For 12 crystals that contain aluminium, the density, formation energy and mean nearest-neighbour distance were computed at the LDA level with SIESTA. The table gives the results. Mean atomic masses are taken from the formulas and do not depend on the calculations.

\begin{tabular}{lrrrrr}
\hline
crystal & structure & density (g/cm³) & formation energy (eV/atom) & mean atomic mass (u) & mean nearest-neighbour distance (Å) \\
\hline
Sc2AlAg3O6 & C2/m & 6.05 & -2.56 & 44.7 & 1.975 \\
ScAlN2 & R-3m & 4.35 & -2.17 & 25.0 & 2.096 \\
TiAlRh2 & P4/mmm & 8.58 & -0.97 & 70.2 & 2.603 \\
Al2GaInS6 & P-3m1 & 3.67 & -0.90 & 43.1 & 2.389 \\
Ti3AlC & Pm-3m & 4.35 & -0.67 & 36.5 & 2.228 \\
TaAlCoRu & Pmmm & 11.46 & -0.48 & 92.0 & 2.574 \\
AlInP2 & Pmc2\_1 & 3.76 & -0.40 & 50.9 & 2.400 \\
AlGa2InAs4 & Cm & 5.06 & -0.32 & 72.6 & 2.463 \\
AlGaIn2As4 & R3m & 5.15 & -0.29 & 78.3 & 2.505 \\
Al2In3Sb3As2 & Imm2 & 5.17 & -0.17 & 91.4 & 2.635 \\
Al2CuAg & P2/m & 6.52 & -0.07 & 56.3 & 2.645 \\
InAlSb2 & R-3m & 6.38 & -0.02 & 96.3 & 2.881 \\
\hline
\end{tabular}

As the mean nearest-neighbour distance grows, the formation energy tends to grow with it, though not in every case. Compare TiAlRh2 and AlInP2: the mean nearest-neighbour distance is 2.603 Å for TiAlRh2 and 2.400 Å for AlInP2, while the formation energy is -0.97 eV/atom and -0.40 eV/atom. Against the tendency, the formation energy of TiAlRh2 is lower. At the top of the formation energy range stands InAlSb2 with -0.02 eV/atom. At the bottom stands Sc2AlAg3O6 with -2.56 eV/atom. The 6 crystals that contain indium have a mean formation energy of -0.35 eV/atom, the others one of -1.15 eV/atom.

Volumes from LDA are usually slightly smaller than measured ones, which makes the densities slightly too high.